# Formation energy and mean nearest-neighbour distance across a set of crystals of three elements

These 12 crystals of three elements are listed with their formation energy and mean nearest-neighbour distance, which we calculated with RPBE in GPAW 26.7.0.

| crystal | formation energy (eV/atom) | mean nearest-neighbour distance (Å) |
|---|---|---|
| Al2NiRh (P4/mmm) | -0.82 | 2.56 |
| Al3InO6 (R3) | -2.35 | 1.93 |
| Ru4Si3C (R3) | -0.18 | 2.22 |
| SiGeSn2 (P-4m2) | 0.09 | 2.67 |
| HfRuN2 (P4/mmm) | -0.38 | 2.23 |
| Co2AgSn (F-43m) | 0.36 | 2.73 |
| AgAu2Sn (F-43m) | -0.02 | 2.99 |
| NiPdSi2 (P4mm) | -0.39 | 2.40 |
| TiTa2C3 (I4/mmm) | -0.77 | 2.19 |
| Ni2AgSn (F-43m) | 0.12 | 2.72 |
| TiSiO4 (Cmmm) | -2.50 | 1.86 |
| Al5InSb6 (P3m1) | -0.18 | 2.72 |

The largest mean nearest-neighbour distance belongs to AgAu2Sn, at 2.99 Å, and the smallest mean nearest-neighbour distance to TiSiO4, at 1.86 Å. As the formation energy goes up, the mean nearest-neighbour distance mostly goes up with it. Ru4Si3C breaks this: its formation energy is higher than that of Al2NiRh, -0.18 eV/atom against -0.82 eV/atom, yet its mean nearest-neighbour distance is smaller, 2.22 Å against 2.56 Å.